Listed below are 12 films with (001) faces that contain molybdenum. For each, the work function and density of states near the Fermi level were obtained by calculation with PBEsol in Quantum ESPRESSO.

| crystal | crystal structure | film | work function (eV) | DOS within 0.2 eV of the Fermi level (states/eV per atom) |
|---|---|---|---|---|
| TiMo2(001) | Fmmm | 19.7 Å | 4.87 | 1.03 |
| MoAs(001) | Pnma | 6.4 Å | 4.66 | 0.99 |
| Ni2Mo(001) | Immm | 15.2 Å | 5.22 | 0.96 |
| Ag2Mo3(001) | – | 8 Å, Ag at the surface | 4.57 | 0.96 |
| VWMo2(001) | – | 10 Å, V at the surface | 3.96 | 0.89 |
| WMo2(001) | – | 13 Å, Mo at the surface | 4.66 | 0.77 |
| MoSiAs(001) | – | 8 Å, As at the surface | 4.75 | 0.71 |
| VWMo(001) | – | 13 Å, Mo at the surface | 4.64 | 0.70 |
| TiMo2Si6(001) | C222 | 12.9 Å | 4.40 | 0.46 |
| MoGe2(001) | Pnma | 12.8 Å | 4.02 | 0.37 |
| MoP4(001) | C2/c | 8.1 Å | 4.84 | 0.37 |
| Co2MoB4(001) | Immm | 18.5 Å | 5.14 | 0.34 |

A relation between the density of states near the Fermi level and the work function is not apparent from these data. The work function ranges from 3.96 eV for VWMo2(001) to 5.22 eV for Ni2Mo(001).